**A look at gap between filled and empty levels, maximum atomic spin moment and substitution energy in point defects in crystals that contain silicon**

The following table brings together 6 point defects in crystals that contain silicon, with gap between filled and empty levels, maximum atomic spin moment and substitution energy for each, as calculated with PBEsol in the program GPAW 26.7.0.

```
crystal	crystal structure	defect	gap between filled and empty levels (eV)	max. spin moment of an atom (μB)	substitution energy (eV)
Mg2SiO4	spinel	Al-doped, cell of 28 atoms	0.000	0.085	2.42
SiGeO4	C222_1	Ag-doped, cell of 24 atoms	0.000	0.127	10.69
Si5GeN8	I-4	C-doped, cell of 28 atoms	0.746	0.225	3.14
YNbSi2O8	I-4	P-doped, cell of 24 atoms	0.140	0.543	6.62
CaMgSi2O6	C2/c	Cu-doped, cell of 40 atoms	0.132	0.665	5.64
Si6Ge5Sn	P3m1	Mn-doped, cell of 36 atoms	0.000	2.925	1.72
```

No consistent relation between the substitution energy and the gap between filled and empty levels emerges from these values. The defects considered here are neutral, and their energies refer to atoms exchanged with the pure elements.